## Computed minimum direct gap and volume per atom for a set of crystals that contain calcium

This table contains calculated minimum direct gap and volume per atom for 7 crystals that contain calcium. Method: MS2. Code: VASP. The column of mean atomic mass is obtained directly from the composition.

```
crystal    structure  minimum direct gap (eV)  mean atomic mass (u)  volume per atom (Å³)
CaMg2Sb2       P-3m1                     1.75                 66.44                28.397
CaP2C           R-3m                     1.13                 28.51                27.076
CaSe       rock salt                     3.45                 59.52                26.284
Ca3BN3        P4/mmm                     0.49                 24.72                14.703
CaO        rock salt                     4.42                 28.04                13.985
SrCaSn2O6     P4/mmm                     2.89                 46.11                13.245
CaMg2N2        P-3m1                     2.41                 23.34                13.025
```

Crystals with a higher mean atomic mass tend to have a larger volume per atom. The trend does not hold for SrCaSn2O6 relative to Ca3BN3: mean atomic mass 46.11 u against 24.72 u, volume per atom 13.245 Å³ against 14.703 Å³. The crystal with the higher mean atomic mass thus has the smaller volume per atom. Pair with matching mean atomic mass but differing volume per atom: CaP2C (28.51 u, 27.076 Å³) and CaO (28.04 u, 13.985 Å³).